Calculated maximum zone-centre phonon frequency without LO shift, elastic constant C33, elastic constant C13 and elastic constant C12 for crystals that contain zirconium

The table lists maximum zone-centre phonon frequency without LO shift, elastic constant C33, elastic constant C13 and elastic constant C12 for 7 crystals that contain zirconium. All values were calculated with r2SCAN+rVV10 in the unnamed plane-wave code.

```json
[
  {"crystal": "Li2ZrWO6", "structure": "P4/m", "max. phonon at Γ, no LO shift (cm⁻¹)": 894.1, "C33 (GPa)": 481, "C13 (GPa)": 54, "C12 (GPa)": 118.3},
  {"crystal": "ZrMoS4", "structure": "P-6m2", "max. phonon at Γ, no LO shift (cm⁻¹)": 431.0, "C33 (GPa)": 45, "C13 (GPa)": 9, "C12 (GPa)": 69.9},
  {"crystal": "Mg2ZrTiO6", "structure": "P4/mmm", "max. phonon at Γ, no LO shift (cm⁻¹)": 916.9, "C33 (GPa)": 357, "C13 (GPa)": 94, "C12 (GPa)": 172.7},
  {"crystal": "ZrWTe2S2", "structure": "P-6m2", "max. phonon at Γ, no LO shift (cm⁻¹)": 408.4, "C33 (GPa)": 48, "C13 (GPa)": 14, "C12 (GPa)": 77.9},
  {"crystal": "ZrS2", "structure": "CdI2 type", "max. phonon at Γ, no LO shift (cm⁻¹)": 328.4, "C33 (GPa)": 37, "C13 (GPa)": 9, "C12 (GPa)": 28.6},
  {"crystal": "Zr2SeS3", "structure": "P3m1", "max. phonon at Γ, no LO shift (cm⁻¹)": 340.9, "C33 (GPa)": 37, "C13 (GPa)": 9, "C12 (GPa)": 27.8},
  {"crystal": "ZrTiPb2O6", "structure": "P4mm", "max. phonon at Γ, no LO shift (cm⁻¹)": 806.0, "C33 (GPa)": 126, "C13 (GPa)": 89, "C12 (GPa)": 82.9}
]
```

The highest maximum zone-centre phonon frequency without LO shift in the table is that of Mg2ZrTiO6, 916.9 cm⁻¹. The lowest is that of ZrS2, 328.4 cm⁻¹. In this table, a higher maximum zone-centre phonon frequency without LO shift tends to go with a higher elastic constant C12. The tendency has exceptions. Compare ZrMoS4 with ZrWTe2S2. The maximum zone-centre phonon frequency without LO shift is 431.0 cm⁻¹ for ZrMoS4 and 408.4 cm⁻¹ for ZrWTe2S2, so it is higher for ZrMoS4. The elastic constant C12 is 69.9 GPa for ZrMoS4 and 77.9 GPa for ZrWTe2S2, which is lower for ZrMoS4. Of the crystals in the table, 4 contain sulfur. Their mean maximum zone-centre phonon frequency without LO shift is 377.2 cm⁻¹. For the rest the mean is 872.3 cm⁻¹. Whether each crystal can be made is not determined by calculations of this kind. Some are known only on paper.